**Point defects in crystals that contain sulfur: outward shift of the neighbours and maximum shift of a host atom**

This table contains calculated values of the outward shift of the neighbours and maximum shift of a host atom for 13 point defects in crystals that contain sulfur. The calculations were made with r2SCAN+D3(BJ) in VASP.

\begin{tabular}{lrrrr}
\hline
crystal & crystal structure & defect & mean outward shift of neighbours (Å) & max. shift of a host atom (Å) \\
\hline
W3MoTe4S4 & Pm & S vacancy (site 1 of 4), cell of 23 atoms & 0.101 & 0.171 \\
WMo3Se4S4 & P3m1 & S vacancy (site 2 of 4), cell of 35 atoms & 0.008 & 0.098 \\
Mo4TeSeS6 & Cm & Se-on-S antisite (site 4 of 6), cell of 24 atoms & 0.026 & 0.027 \\
Ti2Mo2Se7S & P3m1 & Ti vacancy (site 1 of 2), cell of 35 atoms & 0.455 & 1.151 \\
NbMoSe2S2 & P3m1 & S-on-Mo antisite, cell of 24 atoms & 0.091 & 0.124 \\
WMo3Se2S6 & Pmm2 & S vacancy (next to 1 Mo and 2 W), cell of 23 atoms & -0.034 & 0.051 \\
TaMoSe2S2 & P-6m2 & Se vacancy, cell of 23 atoms & -0.043 & 0.061 \\
TaWSeS3 & P3m1 & S-on-W antisite, cell of 24 atoms & 0.084 & 0.159 \\
TiTa2MoS8 & Pmm2 & Ta vacancy (site 2 of 2), cell of 23 atoms & 0.051 & 0.108 \\
Mo3SnS8 & P-6m2 & Mo vacancy (site 1 of 2), cell of 35 atoms & 0.057 & 0.331 \\
W4SeS7 & Cm & S vacancy (site 3 of 7), cell of 23 atoms & -0.042 & 0.049 \\
NbMo3S8 & Pmm2 & Nb-on-Mo antisite (site 2 of 3), cell of 24 atoms & 0.028 & 0.033 \\
TaMoTeS3 & P3m1 & Te vacancy, cell of 23 atoms & -0.055 & 0.067 \\
\hline
\end{tabular}

The outward shift of the neighbours ranges from -0.055 Å for the Te vacancy in TaMoTeS3 to 0.455 Å for the Ti vacancy in Ti2Mo2Se7S. A tendency is seen for the maximum shift of a host atom to be larger in crystals whose outward shift of the neighbours is larger. The Se-on-S antisite in Mo4TeSeS6 does not follow this tendency. Compared with the Te vacancy in TaMoTeS3, it has the larger outward shift of the neighbours (0.026 Å against -0.055 Å), but the smaller maximum shift of a host atom (0.027 Å against 0.067 Å).